**The change in volume per atom, maximum gap near the Fermi level and distance to the site's neighbours of germanium-doped crystals**

We computed the change in volume per atom, maximum gap near the Fermi level and distance to the site's neighbours of 16 germanium-doped crystals at the r2SCAN level in the unnamed plane-wave code, and the table gathers the values.

```
crystal     crystal structure                      defect  change in volume (%)  max. gap near the Fermi level (eV)  mean distance to neighbours (Å)
GaAgTe2                 I-42d  Ge-doped, cell of 32 atoms                  0.93                                 0.3                           2.7477
In7As4P3                   R3  Ge-doped, cell of 28 atoms                  0.10                                 0.4                           2.5993
Sr3SiO                   Imma  Ge-doped, cell of 40 atoms                  0.08                                 0.4                           3.5769
InB2N3                 Cmc2_1  Ge-doped, cell of 48 atoms                  3.09                                 0.8                           1.8568
Tl3AsSe3                  R3m  Ge-doped, cell of 28 atoms                 −1.40                                 0.9                           2.5640
BAs               zinc blende  Ge-doped, cell of 54 atoms                  2.12                                 1.3                           2.3139
CaO                 rock salt  Ge-doped, cell of 54 atoms                  3.51                                 1.5                           2.6531
Al5GaAs6                 Pmm2  Ge-doped, cell of 48 atoms                  0.19                                 1.5                           2.4405
ZnS                    P6_3mc  Ge-doped, cell of 36 atoms                  2.00                                 1.7                           2.5753
Ta2O5                    Cmmm  Ge-doped, cell of 28 atoms                  3.25                                 1.8                           1.8986
YAl3B4O12                 R32  Ge-doped, cell of 40 atoms                  2.74                                 2.3                           1.7356
BaNi2As2O8                R-3  Ge-doped, cell of 52 atoms                  0.26                                 2.4                           1.7656
Al3GaO6                    Cm  Ge-doped, cell of 40 atoms                  1.56                                 2.9                           1.8791
AlN               zinc blende  Ge-doped, cell of 54 atoms                  0.12                                 3.9                           1.8819
Mg2SiSnO6                  R3  Ge-doped, cell of 70 atoms                  0.79                                 4.4                           1.9073
Y2Si2O7                P2_1/m  Ge-doped, cell of 44 atoms                  0.87                                 5.6                           1.7439
```

Crystals with a larger maximum gap near the Fermi level mostly show a smaller distance to the site's neighbours, although not every pair need follow this. One departure concerns Ge-doped ZnS and Ge-doped InB2N3. With 1.7 eV, Ge-doped ZnS has a larger maximum gap near the Fermi level than Ge-doped InB2N3 with 0.8 eV, but its distance to the site's neighbours is larger: 2.5753 Å compared with 1.8568 Å. Ge-doped Y2Si2O7 has the largest maximum gap near the Fermi level in the table, at 5.6 eV, and Ge-doped GaAgTe2 has the smallest maximum gap near the Fermi level, at 0.3 eV.